For each of 14 sheets that contain selenium, the workflow calculated the mean nearest-neighbour distance, electron affinity and energy above the bulk with r2SCAN+D3(BJ), using VASP 6.6.1. The results are collected in the following table.

```
crystal             form  mean nearest-neighbour distance (Å)  electron affinity (eV)  energy above the bulk (J/m²)
Sb6Te7Se2   single layer                                 2.92                     4.3                         0.321
HfTeSe          2 layers                                 2.74                     4.8                         0.350
SnSe2           2 layers                                 2.71                     5.3                         0.303
Hf3Te2Se3S      2 layers                                 2.66                     4.8                         0.336
GeSn3Se8    single layer                                 2.65                     5.5                         0.300
Zr2HfTiSe8  single layer                                 2.63                     5.3                         0.356
Hf4TiSe10       2 layers                                 2.63                     5.4                         0.368
SnSeS           2 layers                                 2.62                     5.2                         0.303
Zr2TiSe6        2 layers                                 2.62                     5.4                         0.380
Sn3Se2S4    single layer                                 2.60                     5.1                         0.282
Hf2TiSe3S3      2 layers                                 2.52                     5.5                         0.366
PtSe2           2 layers                                 2.51                     4.6                         0.450
GaSe            2 layers                                 2.45                     3.7                         0.266
TeSeO6          2 layers                                 1.83                     6.5                         0.275
```

Sorting the table by electron affinity does not bring the mean nearest-neighbour distance into any recognisable order.